Using FLEUR with revPBE, the net spin moment per atom and density of states near the Fermi level of 8 films that contain iron were calculated, and they are listed in the following table. Before these calculations, the structures were relaxed with a different method, PBEsol.

```
crystal         crystal structure                     film  net moment per atom (μB)  DOS within 0.2 eV of the Fermi level (states/eV per atom)
Fe3Ni(111)             Cu3Au type                    4.1 Å                       2.2                                                      1.084
Fe2CoPd(110)               P4/mmm                    7.6 Å                       2.0                                                      0.868
GaFe3(110)                      –   8 Å, Fe at the surface                       1.7                                                      0.913
Fe3Ge(111)             Cu3Au type                    8.3 Å                       1.7                                                      0.636
FePt(11-20)                  R-3m                    9.4 Å                       1.6                                                      0.870
FeIrRu(0001)                    –  13 Å, Fe at the surface                       0.9                                                      1.200
Ga2Fe3Ru3(110)                  –   8 Å, Ru at the surface                       0.9                                                      0.963
FeB(001)                     Pnma                    7.9 Å                       0.9                                                      0.629
```

The density of states near the Fermi level is almost equal for Fe3Ge(111) and FeB(001), at 0.636 states/eV per atom and 0.629 states/eV per atom, while the net spin moment per atom differs clearly, at 1.7 μB and 0.9 μB. For these crystals, knowing the density of states near the Fermi level says little about the net spin moment per atom.